Below are 9 films that contain cobalt with their work function, density of states near the Fermi level and net spin moment per atom, all computed at the PBEsol level using VASP.

| crystal | crystal structure | film | work function (eV) | DOS within 0.2 eV of the Fermi level (states/eV per atom) | net moment per atom (μB) |
|---|---|---|---|---|---|
| MnFe2Co3(010) | – | 12 Å, Mn at the surface | 4.88 | 1.0 | 2.24 |
| FeCo2Pt(110) | – | 8 Å, Pt at the surface | 5.32 | 1.1 | 1.64 |
| AlFeCo2(010) | – | 8 Å, Al at the surface | 4.76 | 1.0 | 1.20 |
| CoCu2(001) | – | 11 Å, Cu at the surface | 4.73 | 0.9 | 0.52 |
| FeCoB2(010) | – | 8 Å, Fe at the surface | 4.78 | 0.8 | 0.38 |
| ThCo2Sn2(100) | P4/nmm | 6.6 Å | 4.15 | 1.1 | 0.11 |
| ThCo2As2(100) | – | 8 Å, Co at the surface | 4.07 | 0.7 | 0.10 |
| AlCo3B2(010) | – | 11 Å, Al at the surface | 3.13 | 0.7 | 0.08 |
| ThCo2Si2(100) | I4/mmm | 4.0 Å | 4.19 | 0.5 | 0.00 |

Of all entries, MnFe2Co3(010) has the largest net spin moment per atom, at 2.24 μB, and ThCo2Si2(100) the smallest, at 0.00 μB. As the work function rises, the net spin moment per atom mostly rises too, though not in every case. Despite a work function of 4.19 eV, larger than the 4.07 eV of ThCo2As2(100), ThCo2Si2(100) has a net spin moment per atom of 0.00 μB, which is smaller than the 0.10 μB of ThCo2As2(100). The 4 crystals that contain iron have a mean net spin moment per atom of 1.36 μB, the others 0.16 μB.